Calculated Fermi velocity and density for crystals of space group Cmcm

Below are 13 crystals of space group Cmcm, each with its Fermi velocity and density as calculated with PBE in SIESTA.

| crystal | mean Fermi velocity (×10⁵ m/s) | density (g/cm³) |
|---|---|---|
| LaPd | 4.76 | 7.9 |
| LaAu | 4.28 | 10.1 |
| BaSi | 3.02 | 4.3 |
| LaNi | 3.65 | 7.1 |
| Au | 12.87 | 17.9 |
| HfAl | 4.95 | 9.0 |
| TaB | 6.58 | 14.0 |
| MoB | 5.67 | 8.5 |
| SrPd | 3.73 | 5.8 |
| CaSi | 3.81 | 2.4 |
| VB | 3.88 | 5.6 |
| NiB | 4.29 | 7.1 |
| NbB | 5.87 | 7.5 |

- The density ranges from 2.4 g/cm³ for CaSi up to 17.9 g/cm³ for Au.
- Crystals with a higher Fermi velocity mostly have a higher density too.
- Compare NbB and LaAu. The Fermi velocity of NbB is higher, 5.87 ×10⁵ m/s against 4.28 ×10⁵ m/s, but its density is lower: 7.5 g/cm³ against 10.1 g/cm³.
- Down one group of the periodic table: VB 5.6 g/cm³, NbB 7.5 g/cm³, TaB 14.0 g/cm³. The density goes up at each step.